# Calculated net spin moment per atom and density across crystals of four elements

Using PBEsol in Quantum ESPRESSO, we calculated the net spin moment per atom and density of 15 crystals of four elements, and the results are listed below.

| crystal | net moment per atom (μB) | density (g/cm³) |
|---|---|---|
| Fe2CoNi4Pt (Pmmm) | 1.30 | 11.07 |
| Fe2Co3Ni3Pd (P31m) | 1.41 | 9.45 |
| MnFeCoPd (Pmmm) | 2.18 | 9.04 |
| CrCdFeCo (F-43m) | 1.82 | 8.50 |
| CoRuSiGe (Pmn2_1) | 0.11 | 8.31 |
| Ba2TaRuO6 (P4/mmm) | 0.10 | 8.23 |
| FeNi2MoP2 (Amm2) | 0.30 | 8.05 |
| Ba2CoWO6 (Fm-3m) | 0.30 | 7.86 |
| VCo6Si3Ge3 (P6mm) | 0.06 | 7.66 |
| BaLaFe2O6 (Fm-3m) | 0.68 | 7.00 |
| In2CuSnO6 (P-6m2) | 0.09 | 6.79 |
| ZrCoNiSi2 (I-4m2) | 0.07 | 6.65 |
| Li4Fe3CoSe8 (R-3m) | 0.19 | 5.61 |
| SrMnCO2 (P4/mmm) | 0.27 | 5.48 |
| CoCu2SiS4 (I-42m) | 0.00 | 4.22 |

There is a general tendency for the density to be higher in crystals whose net spin moment per atom is larger. Exceptions exist. Take BaLaFe2O6: its net spin moment per atom, 0.68 μB, is larger than that of CoRuSiGe, 0.11 μB. Yet its density, 7.00 g/cm³, is lower than that of CoRuSiGe, 8.31 g/cm³.